## Crystals of four elements: band gap, effective electron mass and effective hole mass

We calculated the band gap, effective electron mass and effective hole mass for 9 crystals of four elements with vdW-DF in SIESTA 5.4.2, and the results are listed below. Before these calculations, the crystal structures had been relaxed with a different method, PBE. One column is different from the rest: the mean atomic mass follows from the formula and is not a calculated result.

```
crystal      structure  band gap (eV)  electron mass (mₑ)  mean atomic mass (u)  hole mass (mₑ)
Zn3Ge3P4Cl4       Imm2            0.4                 0.3                    49            0.54
Li2SbH2Cl           Pm            0.5                 0.1                    29            0.48
Sr2ZrPbO6         Amm2            0.6                 0.3                    57            1.87
ZrSn2Pb3O9        Pmm2            1.4                 0.4                    73            1.82
MgZn2CdSe4       P-42m            1.5                 0.1                    73            0.31
RbK2Mn2F7       I4/mmm            1.9                 2.9                    34            1.26
MgZn2CdS4        P-42m            2.3                 0.2                    49            0.46
Mg9Zn2CdO12       C2/m            3.0                 0.4                    27            1.13
LiTa2HO6            R3            3.5                 1.5                    47            2.43
```

Crystals with a larger effective hole mass mostly have a larger effective electron mass as well. Here is one case that does not fit: the effective hole mass is 1.87 mₑ for Sr2ZrPbO6 and 1.26 mₑ for RbK2Mn2F7, while the effective electron mass is 0.3 mₑ for Sr2ZrPbO6 and 2.9 mₑ for RbK2Mn2F7, so Sr2ZrPbO6 has the smaller effective electron mass of the two.

The largest effective hole mass belongs to LiTa2HO6 (2.43 mₑ), and the smallest to MgZn2CdSe4 (0.31 mₑ). If you take only the 4 crystals that contain oxygen, their effective hole mass averages 1.81 mₑ, compared with 0.61 mₑ for the rest.